Distance to the site's neighbours and change in volume per atom of point defects in crystals that contain indium: calculated values

We consider 8 point defects in crystals that contain indium. For each of them, distance to the site's neighbours and change in volume per atom were calculated with PBEsol, using VASP.

```
crystal       crystal structure                                           defect  mean distance to neighbours (Å)  change in volume (%)
AlInCu2O4                 P-3m1                       Cd-doped, cell of 32 atoms                             2.11                  2.04
AlInCu                     Ima2                                         12.5% Zn                             2.78                 -0.23
Al4In4Sb3As5                 Cm                                         12.5% Si                             2.49                 -0.02
Sc2GaIn2N5                  R3m                                            20% C                             2.32                  2.27
Ga3InN4                    P3m1                                            25% O                             2.04                  4.18
GaIn3SbAs3                 Pmm2  8.33% Te, +1% biaxial strain in the (001) plane                             2.83                  1.42
InS                        Pnnm                                         12.5% Cd                             2.72                 -6.48
Al3In2AsP4                 Imm2                       Hf-doped, cell of 30 atoms                             2.52                 -0.15
```

The largest distance to the site's neighbours in the table belongs to GaIn3SbAs3 with 8.33% Te, at 2.83 Å. The smallest belongs to Ga3InN4 with 25% O, at 2.04 Å. There is a general trend between the distance to the site's neighbours and the change in volume per atom. It is not strict, but a larger distance to the site's neighbours mostly means a smaller change in volume per atom. An exception to the trend: GaIn3SbAs3 with 8.33% Te has a larger distance to the site's neighbours than InS with 12.5% Cd (2.83 Å against 2.72 Å), but a larger change in volume per atom (1.42 % against -6.48 %).